The band gap, surface energy and ionisation energy of 19 films that contain gallium, calculated at the PBEsol level with the unnamed plane-wave code, are listed in the table.

```
crystal             crystal structure    film  band gap (eV)  surface energy (J/m²)  ionisation energy (eV)
GaAlN2(110)                    P4/mmm   8.3 Å          0.980                   1.24                     4.4
AlGaBi2(11-20)                   P3m1   8.9 Å          0.613                   0.37                     4.5
Al2Ga3InSb6(10-10)               P31m  19.7 Å          0.572                   0.52                     4.6
ScAlGaN3(11-20)                  P3m1   9.7 Å          1.954                   1.63                     4.6
AlGa2InSb4(11-20)                 R3m   8.8 Å          0.651                   0.50                     4.7
Ga4InAs5(11-20)                   R3m   8.1 Å          0.959                   0.61                     5.0
GaInAs2(11-20)                    R3m   6.2 Å          0.283                   0.61                     5.0
AlGa3As2P2(010)                    Cm   7.9 Å          1.044                   0.80                     5.3
AlGa2In2As5(11-20)                R3m   4.1 Å          1.581                   0.50                     5.3
GaCuSe2(110)                    I-42d   5.9 Å          0.560                   0.40                     5.3
Ga3As2P(100)                     Imm2   3.9 Å          1.600                   0.60                     5.3
GaAlP2(010)                    Pmc2_1  20.0 Å          1.518                   0.90                     5.4
Ga2AsN(11-20)                     R3m   3.6 Å          2.038                   0.26                     5.5
GaAs(11-20)                  wurtzite   4.0 Å          1.724                   0.53                     5.5
GaIn3N4(11-20)                    R3m   3.4 Å          1.298                   1.17                     5.6
Al2GaInP4(11-20)                  R3m   7.9 Å          1.296                   0.83                     5.6
Ga2AsP(11-20)                    P3m1   3.9 Å          1.825                   0.58                     5.7
GaAgBrN(11-20)                    R3m   6.6 Å          0.892                   0.49                     5.8
ZnGa2S4(101)                    I-42m   4.6 Å          2.112                   0.61                     6.3
```

With 1.63 J/m², the surface energy of ScAlGaN3(11-20) is the highest in the set. The lowest surface energy, 0.26 J/m², is calculated for Ga2AsN(11-20). Within this table, the band gap shows no systematic dependence on the surface energy. Averaged over the 5 crystals that contain nitrogen, the surface energy amounts to 0.96 J/m². The average over the rest of the table is 0.60 J/m². Similar surface energies are obtained for GaInAs2(11-20) and Ga3As2P(100) (0.61 J/m² against 0.60 J/m²), whereas their band gaps are clearly distinct (0.283 eV against 1.600 eV).